Table of gap between filled and empty levels, distance to the site's neighbours and change in volume per atom for point defects in crystals that contain tantalum

Using the unnamed code and HSE06, we calculated the gap between filled and empty levels, distance to the site's neighbours and change in volume per atom for 16 point defects in crystals that contain tantalum, and the table shows the results.

```
crystal,crystal structure,defect,gap between filled and empty levels (eV),mean distance to neighbours (Å),change in volume (%)
Ba3SrTa2O9,P6_3/m,"Se-doped, cell of 30 atoms",3.457,2.803,3.240
LiTaO3,R3c,"Au-doped, cell of 70 atoms",3.514,1.980,-0.438
Ba2LaTaO6,R-3,"Se-doped, cell of 30 atoms",3.703,2.702,4.676
Ba5Ta4O15,P-3m1,"Cs-doped, cell of 24 atoms",0.000,2.914,1.016
MgTa2O6,P4_2/mnm,"S-doped, cell of 36 atoms",3.151,2.323,3.365
YTaO4,P2/c,3.12% Se,4.637,2.489,5.598
TaGaO4,P2/c,6.25% S,3.522,2.307,4.723
Ta2O5,Cmmm,25% Bi,2.659,2.058,3.367
TaBiO4,P-1,"S-doped, cell of 24 atoms",3.566,2.459,4.054
TaAs,I4_1md,"Ti-doped, cell of 36 atoms",0.000,2.583,-0.125
Ta3S5,P1,5% Cl,0.000,2.528,0.189
TaNO,C2/m,"Re-doped, cell of 36 atoms",1.301,2.019,-0.201
Ca2Ta2O7,Fd-3m,"P-doped, cell of 44 atoms",1.229,2.381,3.139
Sr2TaAlO6,Fm-3m,"S-doped, cell of 40 atoms",4.604,2.259,4.064
CaTa4O11,P6_322,"Zr-doped, cell of 32 atoms",1.968,2.080,2.291
ScTaO4,P2/c,25% Hf,0.368,2.076,1.724
```

A larger change in volume per atom mostly comes with a larger gap between filled and empty levels. The trend does not hold for P-doped Ca2Ta2O7 and Au-doped LiTaO3. With 3.139 % against -0.438 %, P-doped Ca2Ta2O7 is the one whose change in volume per atom is larger, but its gap between filled and empty levels is smaller (1.229 eV against 3.514 eV).